The table lists the density and volume per atom of 11 crystals of space group Pa-3. All values were calculated with HSE06 in the unnamed code.

```
crystal	density (g/cm³)	volume per atom (Å³)
GeN2	6.618	8.42
MgO2	3.312	9.41
PtSb2	10.783	22.51
PdSe2	7.337	19.94
SnO2	7.606	10.97
HgO2	9.434	13.65
PtBi2	13.351	25.42
CdO2	6.377	12.53
PtSe2	10.098	19.35
NbO2	6.527	10.59
ZnO2	5.548	9.72
```

The volume per atom ranges from 8.42 Å³ for GeN2 to 25.42 Å³ for PtBi2. In most cases a larger volume per atom goes with a higher density. This is a tendency, not a law. Compare PdSe2 and HgO2. The volume per atom of PdSe2 is larger: 19.94 Å³ against 13.65 Å³. But its density is lower: 7.337 g/cm³ against 9.434 g/cm³. For any crystal, density equals mean atomic mass over volume per atom. In u and Å³, the conversion factor to g/cm³ is 1.6605. The volume per atom increases step by step in ZnO2 9.72 Å³, CdO2 12.53 Å³, HgO2 13.65 Å³. Only one element changes, down the group.